**The gap between filled and empty levels and maximum atomic spin moment of point defects in crystals that contain gallium from calculation**

Calculated values of gap between filled and empty levels and maximum atomic spin moment for 8 point defects in crystals that contain gallium are collected in the table. All calculations used PBEsol and were run in Quantum ESPRESSO 7.5.

```
crystal     crystal structure                                                                               defect  gap between filled and empty levels (eV)  max. spin moment of an atom (μB)
Ga3InO6                    Cm                                                                              16.7% N                                      0.69                               0.6
ScAl2Ga3N6                 Cm                                                                              8.33% C                                      0.39                               0.4
Ga2O3                    R-3c                                                                             8.33% As                                      0.15                               0.3
GaAlN2                 Pmn2_1                                                            C-doped, cell of 32 atoms                                      0.11                               0.3
Ga4InSb5                  R3m                                    Ga-on-Sb antisite (site 5 of 5), cell of 30 atoms                                      0.00                               0.0
AlGaIn2N4                 I-4  In vacancy (site 1 of 2), +1.5% biaxial strain in the (001) plane, cell of 31 atoms                                      0.00                               0.2
Al2GaInO6               P-3m1                                                           Cd-doped, cell of 40 atoms                                      0.00                               0.2
ScZnGaO4                  R3m                                                           Cd-doped, cell of 28 atoms                                      0.00                               0.1
```

Crystals with a larger gap between filled and empty levels tend to have a larger maximum atomic spin moment as well.